The volume per atom, minimum optical phonon frequency and band gap given here for 6 crystals of space group P4mm that contain oxygen come from rev-vdW-DF2 calculations in Quantum ESPRESSO.

\begin{tabular}{lrrr}
\hline
crystal & volume per atom (Å³) & min. optical phonon at Γ (cm⁻¹) & band gap (eV) \\
\hline
PbTiO3 & 12.95 & 93.66 & 1.813 \\
LiBiO2 & 14.16 & 214.65 & 1.579 \\
LiAsO2 & 12.37 & -123.17 & 1.293 \\
SnPbO3 & 14.01 & -61.04 & 1.036 \\
LiPO2 & 11.21 & -325.98 & 0.622 \\
LiSbO2 & 14.89 & 237.55 & 1.398 \\
\hline
\end{tabular}

The minimum optical phonon frequency ranges from −325.98 cm⁻¹ for LiPO2 to 237.55 cm⁻¹ for LiSbO2. Crystals with a larger volume per atom mostly have a higher minimum optical phonon frequency. Against this, SnPbO3 has a larger volume per atom than PbTiO3 (14.01 Å³ against 12.95 Å³) but a lower minimum optical phonon frequency (−61.04 cm⁻¹ against 93.66 cm⁻¹). Down the group, the minimum optical phonon frequency changes without a steady direction: LiPO2 −325.98 cm⁻¹, LiAsO2 −123.17 cm⁻¹, LiSbO2 237.55 cm⁻¹, LiBiO2 214.65 cm⁻¹. In the phonon frequency table, a negative value stands for an imaginary frequency, which indicates that the structure is unstable in this form.